**Results for point defects in crystals that contain platinum: density of states near the Fermi level and maximum atomic spin moment**

The table lists the density of states near the Fermi level and maximum atomic spin moment of 10 point defects in crystals that contain platinum. All values were calculated with PBE in FLEUR MaX-R8.1. The geometries were not relaxed in these runs. They had been relaxed with PBEsol before.

| crystal | crystal structure | defect | DOS within 0.4 eV of the Fermi level (states/eV per atom) | max. spin moment of an atom (μB) |
|---|---|---|---|---|
| VPtSi | half-Heusler | 25% Al | 0.73 | 0.76 |
| Ti2VPt | Heusler | Pt vacancy, cell of 31 atoms | 0.99 | 1.60 |
| PtRhRu2 | P3m1 | 25% Co | 1.24 | 1.64 |
| Pt | fcc | Co-doped, cell of 27 atoms | 1.43 | 2.16 |
| Fe5Co4Pt | P4/mmm | 25% Ni | 0.87 | 2.82 |
| FeNi2Pt | Cmmm | 25% Pd | 0.99 | 3.01 |
| MnFe2Ni6Pt3 | Pmm2 | 16.7% Li | 0.78 | 3.43 |
| MnPtSn | half-Heusler | 25% Ir | 0.65 | 3.61 |
| MnPtSb | half-Heusler | 25% Zn | 0.33 | 4.02 |
| GdPt2Sn | P6_3/mmc | 12.5% Al | 0.49 | 6.97 |

The maximum atomic spin moment tends to fall as the density of states near the Fermi level rises. It is mostly smaller where the density of states near the Fermi level is higher. FeNi2Pt with 25% Pd and VPtSi with 25% Al break the tendency. With 0.99 states/eV per atom, the density of states near the Fermi level of FeNi2Pt with 25% Pd is higher than the 0.73 states/eV per atom of VPtSi with 25% Al. Its maximum atomic spin moment, 3.01 μB, is larger than the 0.76 μB of VPtSi with 25% Al.

Of the crystals listed, 3 contain manganese. Their density of states near the Fermi level averages 0.59 states/eV per atom, against 0.96 states/eV per atom for the others. Co-doped Pt has the highest density of states near the Fermi level in the table, at 1.43 states/eV per atom. MnPtSb with 25% Zn has the lowest, at 0.33 states/eV per atom.